Density and volume per atom for crystals of space group P6_3/mmc that contain copper

For 8 crystals of space group P6_3/mmc that contain copper, unnamed-code calculations at the PBE level give the density and volume per atom shown below. The mean atomic mass is not a calculated result. It follows from the formula.

| crystal | density (g/cm³) | mean atomic mass (u) | volume per atom (Å³) |
|---|---|---|---|
| Cu4Sn | 8.160 | 74.58 | 15.2 |
| Al4Cu | 3.651 | 34.29 | 15.6 |
| TlCu3 | 10.773 | 98.75 | 15.2 |
| CuSb3 | 6.804 | 107.21 | 26.2 |
| Ni4Cu | 8.935 | 59.66 | 11.1 |
| NiCu4 | 8.877 | 62.58 | 11.7 |
| ZnCu | 7.813 | 64.46 | 13.7 |
| LiCuCl3 | 2.619 | 35.37 | 22.4 |

As volume per atom rises, density mostly falls. TlCu3 and NiCu4 break the pattern. The volume per atom of TlCu3 is larger (15.2 Å³ against 11.7 Å³), but its density is higher (10.773 g/cm³ against 8.877 g/cm³).

Density is mean atomic mass over volume per atom. For TlCu3 the larger volume per atom is outweighed by heavier atoms (98.75 u against 62.58 u for NiCu4), so TlCu3 is the denser of the two. Density ranges from 2.619 g/cm³ for LiCuCl3 to 10.773 g/cm³ for TlCu3. PBE usually gives volumes slightly larger than measured, and so densities slightly too low.